The table below lists the mean nearest-neighbour distance, density, shear modulus and longitudinal speed of sound of 6 crystals that contain zinc, all of which I calculated with PET-OMAD-S in UPET.

| crystal | structure | mean nearest-neighbour distance (Å) | density (g/cm³) | shear modulus (GPa) | longitudinal speed of sound (km/s) |
|---|---|---|---|---|---|
| ZnRu2Si | P4/mmm | 2.51 | 9.7 | 95 | 5.9 |
| ZrZnCu2 | Heusler | 2.65 | 8.2 | 34 | 4.6 |
| ZnCd2Te3 | Pm | 2.71 | 5.8 | 16 | 3.3 |
| Zn6Te4SeS | C222 | 2.50 | 5.5 | 25 | 4.0 |
| Zn2Cd2TeSe2S | P2 | 2.47 | 5.4 | 20 | 3.9 |
| Zn2SeS | R3m | 2.35 | 4.8 | 31 | 4.8 |

I see a general tendency for the shear modulus to be higher in crystals whose longitudinal speed of sound is higher. The shear modulus of Zn2SeS is lower than that of ZrZnCu2 (31 GPa against 34 GPa), even though Zn2SeS has the higher longitudinal speed of sound (4.8 km/s against 4.6 km/s). I find the highest longitudinal speed of sound for ZnRu2Si and the lowest for ZnCd2Te3, at 5.9 km/s and 3.3 km/s respectively.